# Computed minimum direct gap and electronic permittivity of crystals with the fluorite structure

For 6 crystals with the fluorite structure, minimum direct gap and electronic permittivity were computed with PBE, using Quantum ESPRESSO, and are collected below. Before these calculations, all crystal structures had been relaxed with PBEsol. The column for mean atomic mass is fixed by each formula and was not calculated.

```
crystal  mean atomic mass (u)  minimum direct gap (eV)  electronic relative permittivity
SrF2                     41.9                     7.16                               2.2
BeF2                     15.7                     7.69                               2.5
PbF2                     81.7                     4.57                               3.3
BaF2                     58.4                     6.95                               2.4
CaF2                     26.0                     7.71                               2.3
SiO2                     20.0                     2.08                               4.3
```

Of all entries, SiO2 comes out with the highest electronic permittivity (4.3) and SrF2 with the lowest electronic permittivity (2.2). Set side by side, minimum direct gap and electronic permittivity mostly run against each other, a larger minimum direct gap going with a lower electronic permittivity.

Compared with SrF2, BeF2 has a larger minimum direct gap, 7.69 eV against 7.16 eV, and nevertheless a higher electronic permittivity, 2.5 against 2.2. Down one group of the periodic table: CaF2 2.3, SrF2 2.2, BaF2 2.4. The electronic permittivity neither rises nor falls all the way.